Surface energy and mean nearest-neighbour distance across films with (001) faces

For each of 10 films with (001) faces, we calculated the surface energy and mean nearest-neighbour distance with PET-OMAD-S, using UPET 0.3.1.

```
crystal       crystal structure    film  surface energy (J/m²)  mean nearest-neighbour distance (Å)
NbV2Si6(001)               C222  19.2 Å                  2.189                                 2.48
Ag(001)                     fcc   4.1 Å                  1.174                                 2.81
Ti4NbN5(001)               Immm  22.6 Å                  2.893                                 2.07
NbIrGe(001)                Pnma   3.7 Å                  2.093                                 2.51
HfSnO4(001)              P2_1/c  10.7 Å                  1.454                                 2.01
SrSi2(001)               P4_132   9.8 Å                  0.808                                 2.64
GeO2(001)              I4_1/amd   9.1 Å                  1.826                                 1.88
ZrN(001)              rock salt  11.4 Å                  1.452                                 2.23
Al2Ga(001)                 C2/m  14.1 Å                  0.766                                 2.83
LaTe(001)             rock salt   6.4 Å                  0.367                                 3.16
```

There is a general trend for the mean nearest-neighbour distance to fall as the surface energy rises, although it does not hold for every crystal. Compare NbV2Si6(001) and HfSnO4(001). The surface energy of NbV2Si6(001) (2.189 J/m²) is higher than that of HfSnO4(001) (1.454 J/m²), but the mean nearest-neighbour distance of NbV2Si6(001) (2.48 Å) is larger than that of HfSnO4(001) (2.01 Å). Averaged over the 3 crystals that contain niobium, the surface energy is 2.392 J/m². For the remaining crystals the mean is 1.121 J/m². The highest surface energy in the table, 2.893 J/m², is found for Ti4NbN5(001). At the other end, LaTe(001) has the lowest surface energy, 0.367 J/m².